# Calculated elastic constant C11 and shear modulus for crystals of space group I-4m2

The table below lists 12 crystals of space group I-4m2 with their elastic constant C11 and shear modulus. All of these values come from PBE calculations run in VASP 6.6.1.

<table>
<tr><th>crystal</th><th>C11 (GPa)</th><th>shear modulus (GPa)</th></tr>
<tr><td>Cd2HgTe3</td><td>56</td><td>13</td></tr>
<tr><td>Mg3Te2S</td><td>65</td><td>14</td></tr>
<tr><td>Hg3TeS2</td><td>70</td><td>13</td></tr>
<tr><td>ZnCd2S3</td><td>92</td><td>21</td></tr>
<tr><td>Zn5Te2SeS2</td><td>98</td><td>26</td></tr>
<tr><td>Al2Ga3Sb2As3</td><td>108</td><td>35</td></tr>
<tr><td>Zn4CdS5</td><td>112</td><td>28</td></tr>
<tr><td>Al2TlP3</td><td>131</td><td>38</td></tr>
<tr><td>Ga3AsP2</td><td>143</td><td>48</td></tr>
<tr><td>Al3As2N</td><td>170</td><td>48</td></tr>
<tr><td>Zr2TiSiO8</td><td>336</td><td>71</td></tr>
<tr><td>TaSi2BiO8</td><td>339</td><td>77</td></tr>
</table>

The elastic constant C11 and the shear modulus mostly go up together here. Where the elastic constant C11 is higher, the shear modulus is usually higher too. Not every pair fits. For Hg3TeS2 the elastic constant C11 is 70 GPa and for Mg3Te2S it is 65 GPa, so Hg3TeS2 is ahead there. Its shear modulus, however, is lower: 13 GPa for Hg3TeS2, 14 GPa for Mg3Te2S. Averaged over the 4 crystals that contain tellurium, the shear modulus is 16 GPa. Over the remaining crystals it is 46 GPa.